**Band gap, volume per atom and density computed for a set of crystals that contain potassium**

Computed values of the band gap, volume per atom and density are given for 10 crystals that contain potassium. We used PBEsol within Quantum ESPRESSO.

```
crystal	structure	band gap (eV)	volume per atom (Å³)	density (g/cm³)
RbK3Bi8	P-4m2	0.000	35.2	7.4
KSrTaNbO6	F-43m	0.000	12.8	6.5
KLaZr2O6	Pmm2	3.233	14.0	5.4
K2PtI6	P4/mnc	0.837	36.0	5.3
KInO2	R-3m	0.753	16.7	4.6
K2TiCoO4	Pmm2	0.000	11.8	4.4
KYCdN2	P-4m2	0.146	21.8	4.1
K2NbCuO4	P-6m2	0.000	15.3	4.0
K2AgAs	P6_3/mmc	0.000	28.0	3.9
KMg4As2P	P4/mmm	1.044	24.2	2.7
```

The band gap and the volume per atom show no clear relation in this table.